Crystals that contain silicon: calculated formation energy, density and effective electron mass

Calculated values of formation energy, density and effective electron mass are reported here for 9 crystals that contain silicon. They were obtained with VASP at the r2SCAN level.

| crystal | structure | formation energy (eV/atom) | density (g/cm³) | electron mass (mₑ) |
|---|---|---|---|---|
| Mg2SiO4 | Pnma | -3.13 | 3.249 | 0.42 |
| Zn2SiSnO6 | R3 | -2.04 | 6.320 | 0.28 |
| Si2GeO6 | C222 | -2.60 | 2.856 | 0.54 |
| SiO2 | Cc | -3.05 | 2.209 | 0.55 |
| MgSiP2 | I-42d | -0.53 | 2.285 | 0.35 |
| Cd4Si3GeAs4P4 | P1 | -0.22 | 4.676 | 0.13 |
| Al2InSi3C3N3 | P31m | -0.74 | 4.145 | 0.37 |
| Zn4SiSnO8 | I-4 | -1.91 | 5.133 | 0.29 |
| SnSiO4 | Pnc2 | -2.27 | 5.944 | 0.30 |

The effective electron mass ranges from 0.13 mₑ for Cd4Si3GeAs4P4 to 0.55 mₑ for SiO2. In most cases, a crystal whose density is higher has an effective electron mass that is smaller. Mg2SiO4 and MgSiP2 provide a counterexample. The density of Mg2SiO4 is higher (3.249 g/cm³ against 2.285 g/cm³), but the effective electron mass of Mg2SiO4 is larger (0.42 mₑ against 0.35 mₑ). Of the crystals listed, 6 contain oxygen. Their effective electron mass averages 0.40 mₑ, whereas the remaining crystals average 0.28 mₑ.

These results do not establish that every crystal considered can be produced, and a number of them remain purely hypothetical.